Listed below are 18 crystals that contain barium, each with its density, volume per atom and band gap, all calculated with PBE as implemented in the unnamed code. Volumes calculated with PBE tend to be slightly larger than measured ones, so the densities are correspondingly a little too low.

| crystal | structure | density (g/cm³) | volume per atom (Å³) | band gap (eV) |
|---|---|---|---|---|
| Ba3P4 | Fdd2 | 4.17 | 30.45 | 0.5 |
| Ba2SrCa15 | C2/m | 1.98 | 44.89 | 0.0 |
| Ba2HfTiO6 | Pmm2 | 7.01 | 14.13 | 2.5 |
| BaZrSe3 | P6_3/mmc | 5.34 | 28.95 | 0.0 |
| Ba2CaTeO6 | Fm-3m | 5.85 | 15.29 | 3.1 |
| BaCaCl2F2 | Imma | 3.68 | 21.52 | 5.6 |
| BaI2 | Pnma | 4.92 | 43.99 | 3.5 |
| BaSrMoO4 | I4mm | 6.08 | 15.02 | 0.0 |
| BaSrRuO4 | I4mm | 6.33 | 14.62 | 0.0 |
| Ba2NaTlI6 | P4/mmm | 3.46 | 60.66 | 2.4 |
| Ba3SrSi8 | R32 | 4.00 | 25.07 | 0.0 |
| Ba3CaCl4F4 | I4mm | 4.06 | 22.83 | 5.4 |
| BaCl2 | Pnma | 3.79 | 30.44 | 5.1 |
| Ba2H3S6N | P-62m | 3.01 | 22.24 | 0.6 |
| BaLiTiH6 | F-43m | 2.67 | 13.70 | 0.0 |
| BaSr3Ag8As8 | I4/mmm | 6.71 | 23.04 | 0.0 |
| BaSb2O6 | P-31m | 5.39 | 16.33 | 2.9 |
| Ba2GaPO6 | Pmm2 | 5.61 | 13.96 | 0.3 |

The volume per atom and the band gap show no discernible correlation here.